### Minimum optical phonon frequency, density, Debye temperature and shear modulus for a set of crystals that contain silicon

Here you will find 7 crystals that contain silicon, each with its minimum optical phonon frequency, density, Debye temperature and shear modulus. None of these values are measured. They come from PET-OMAD-S calculations run in UPET.

| crystal | structure | min. optical phonon at Γ (cm⁻¹) | density (g/cm³) | elastic Debye temperature (K) | shear modulus (GPa) |
|---|---|---|---|---|---|
| Si7GeC8 | F-43m | 200.1 | 3.6 | 1026.5 | 169.4 |
| TiMoSi2Ge2 | C2 | 137.7 | 6.7 | 537.2 | 104.8 |
| ZrPd2Si2 | I4/mmm | 105.9 | 7.7 | 372.5 | 59.6 |
| BaNaSi4 | P2/m | 92.2 | 3.2 | 368.1 | 33.0 |
| TaSi2Ge2C | Cm | 62.5 | 6.5 | 286.2 | 30.9 |
| ZrPt3Si3Ge | Pm | 35.6 | 11.0 | 276.5 | 47.0 |
| BaLaSi4 | P2/m | -47.9 | 4.8 | 255.5 | 22.2 |

In this table the minimum optical phonon frequency and the density show no clear relation. In the phonon table, a negative frequency stands for an imaginary one. If you see such a value, the structure is not stable in the form given here.